Calculated values of density, effective electron mass, formation energy and minimum direct gap across crystals of space group Cm that contain nitrogen

This table collects the calculated density, effective electron mass, formation energy and minimum direct gap of 8 crystals of space group Cm that contain nitrogen. VASP serves for all calculations, which use PBE. Such calculations cannot tell whether each crystal is accessible in practice. Some of the structures exist only on paper.

| crystal | density (g/cm³) | electron mass (mₑ) | formation energy (eV/atom) | minimum direct gap (eV) |
|---|---|---|---|---|
| Y2In3BN6 | 5.714 | 0.2 | −0.3913 | 0.47 |
| AlInBN3 | 4.930 | 0.3 | −0.4467 | 0.85 |
| InB5N6 | 4.379 | 0.4 | −0.6616 | 0.37 |
| Sc5GaN6 | 3.947 | 0.5 | −1.5206 | 1.53 |
| AlGa2N3 | 5.069 | 0.2 | −0.7754 | 2.42 |
| MgGe2PbN4 | 6.253 | 0.6 | −0.0125 | 1.40 |
| HfGeSn2N4 | 7.148 | 0.5 | −0.3221 | 1.73 |
| Al5GaN6 | 3.692 | 0.3 | −1.2513 | 3.57 |

The table spans formation energy values between −1.5206 eV/atom, for Sc5GaN6, and −0.0125 eV/atom, for MgGe2PbN4. The formation energy and the density follow a common trend: where the formation energy is higher, the density is usually higher too. AlInBN3 and AlGa2N3 illustrate a departure: the formation energy is −0.4467 eV/atom for AlInBN3 and −0.7754 eV/atom for AlGa2N3, but the density of AlInBN3 (4.930 g/cm³) is lower than that of AlGa2N3 (5.069 g/cm³).